**Computed minimum direct gap, electron affinity and ionisation energy of selected sheets that contain selenium**

The minimum direct gap, electron affinity and ionisation energy of 6 sheets that contain selenium are given in the table below. None of these values is measured: each was calculated with PW91 in GPAW. All structures had first been relaxed with rev-vdW-DF2, and these relaxed structures were then used for the calculations.

| crystal | form | minimum direct gap (eV) | electron affinity (eV) | ionisation energy (eV) |
|---|---|---|---|---|
| WSe2 | turned 180°, Se over a hollow | 1.6 | 3.6 | 5.074 |
| MoSe2 | 4 layers | 1.4 | 4.1 | 5.080 |
| Ge2SeS | single layer | 1.4 | 3.4 | 4.660 |
| GeSe | single layer | 1.2 | 3.4 | 4.595 |
| WMoTe3Se | 2 layers | 1.1 | 3.6 | 4.515 |
| PbSe | 2 layers | 1.1 | 3.4 | 4.471 |

The data suggest that the ionisation energy tends to increase with the minimum direct gap, even if not every crystal follows this. WSe2 and MoSe2 are a case where the tendency fails, since WSe2 has the larger minimum direct gap (1.6 eV compared with 1.4 eV) but an ionisation energy that is lower (5.074 eV compared with 5.080 eV). MoSe2 comes out with the highest ionisation energy in the table, 5.080 eV, whilst PbSe has the lowest ionisation energy, 4.471 eV.